For 10 crystals of space group Pmmn that contain oxygen, the table gives the band gap and formation energy as obtained from PBE calculations carried out with Quantum ESPRESSO.

| crystal | band gap (eV) | formation energy (eV/atom) |
|---|---|---|
| ZnCu2O3 | 0.000 | -0.755 |
| MgCu2O3 | 0.000 | -1.221 |
| CaCu2O3 | 0.000 | -1.362 |
| CsNa2BO3 | 3.263 | -1.941 |
| RbNa2BO3 | 2.911 | -1.954 |
| Nb2O5 | 2.499 | -2.673 |
| Ta2O5 | 2.345 | -2.838 |
| MgTi2O5 | 3.114 | -2.856 |
| CaTi2O5 | 3.046 | -3.121 |
| ZrHfO4 | 4.219 | -3.447 |

The 3 crystals that contain copper have a mean band gap of 0.000 eV, compared with 3.057 eV for the rest. Crystals with a higher formation energy tend to have a smaller band gap, although the trend is not without exceptions. An exception is found in CsNa2BO3 and Ta2O5, where the crystal with the higher formation energy, CsNa2BO3 (-1.941 eV/atom against -2.838 eV/atom), has the larger band gap, 3.263 eV against 2.345 eV.